Calculations with PBEsol in VASP gave mean nearest-neighbour distance, work function and surface energy for 12 films with (10-10) faces. The results are listed below.

| crystal | crystal structure | film | mean nearest-neighbour distance (Å) | work function (eV) | surface energy (J/m²) |
|---|---|---|---|---|---|
| BaTaS3(10-10) | P6_3/mmc | 11.8 Å | 2.6140 | 3.009 | 0.29 |
| ZrMoP(10-10) | P-62m | 11.9 Å | 2.5483 | 3.785 | 2.48 |
| MgAg(10-10) | R-3m | 3.5 Å | 2.7774 | 3.790 | 0.90 |
| ZrHf(10-10) | R-3m | 5.4 Å | 2.9375 | 3.870 | 1.74 |
| TiS(10-10) | NiAs type | 5.6 Å | 2.3910 | 3.933 | 1.16 |
| HfAl2(10-10) | P6_3/mmc | 13.5 Å | 2.7125 | 3.969 | 1.86 |
| Sn3Te2Se(10-10) | P-3m1 | 3.8 Å | 2.8493 | 4.308 | 0.55 |
| NiCuSb2(10-10) | P-3m1 | 14.0 Å | 2.5274 | 4.522 | 0.86 |
| NiAg(10-10) | R-3m | 5.4 Å | 2.4815 | 4.711 | 1.51 |
| NiSe(10-10) | NiAs type | 6.3 Å | 2.4034 | 4.994 | 0.58 |
| Ni(10-10) | hcp | 4.2 Å | 2.3843 | 5.120 | 2.34 |
| CuO(10-10) | wurtzite | 5.3 Å | 1.8184 | 5.683 | 0.47 |

The work function is largest for CuO(10-10) (5.683 eV) and smallest for BaTaS3(10-10) (3.009 eV). Crystals with a larger mean nearest-neighbour distance mostly have a smaller work function.

Compare Sn3Te2Se(10-10) and ZrMoP(10-10). For Sn3Te2Se(10-10), the mean nearest-neighbour distance is 2.8493 Å, for ZrMoP(10-10) it is 2.5483 Å. So the mean nearest-neighbour distance of Sn3Te2Se(10-10) is larger. But the work function of Sn3Te2Se(10-10), 4.308 eV, is larger than that of ZrMoP(10-10), 3.785 eV. A further exception follows. ZrHf(10-10) has a larger mean nearest-neighbour distance than BaTaS3(10-10) (2.9375 Å against 2.6140 Å). Its work function is larger (3.870 eV against 3.009 eV). The crystals that contain nickel number 4. Their work function is 4.837 eV on average, against 4.043 eV for the others.